The following values of the Young's modulus, bulk modulus and density refer to 14 crystals that contain antimony and were obtained from PBE calculations performed with the unnamed plane-wave code.

```
crystal	structure	Young's modulus (GPa)	bulk modulus (GPa)	density (g/cm³)
Ni2CuSb	Heusler	74.0	148.75	9.3
HfTiSbP	P6_3mc	174.9	116.53	8.1
BaNbSbO6	P312	90.5	82.91	5.1
Al2Ga2SbAs3	Fmm2	91.3	58.93	4.5
Ga7Sb3As2P2	P1	91.2	56.67	5.0
La4Sb2BrClF4	Pmm2	34.3	56.53	6.0
GaInSbP	R3m	74.8	51.22	5.0
Al2Ga2Sb3As	Fmm2	77.9	50.66	4.6
AlSb	wurtzite	71.4	49.33	4.1
GaIn2SbAs2	Imm2	67.1	47.23	5.3
AlGa2Sb3	Imm2	72.4	46.38	4.9
Al2InSb3	Imm2	64.5	44.89	4.6
GaIn2Sb3	Imm2	55.0	38.95	5.4
Mg6BiSbAs2	Fmm2	48.2	38.10	3.8
```

In general, a higher Young's modulus goes together with a higher bulk modulus in this set, although the relation is not strict. AlGa2Sb3 and La4Sb2BrClF4 illustrate that the relation is not strict: AlGa2Sb3 has the higher Young's modulus of the two (72.4 GPa against 34.3 GPa), yet the lower bulk modulus (46.38 GPa against 56.53 GPa). Of all entries, the bulk modulus is highest for Ni2CuSb and lowest for Mg6BiSbAs2, the values being 148.75 GPa and 38.10 GPa respectively. A similar Young's modulus does not imply a similar bulk modulus: Ni2CuSb and GaInSbP, at 74.0 GPa and 74.8 GPa, have bulk modulus values of 148.75 GPa and 51.22 GPa.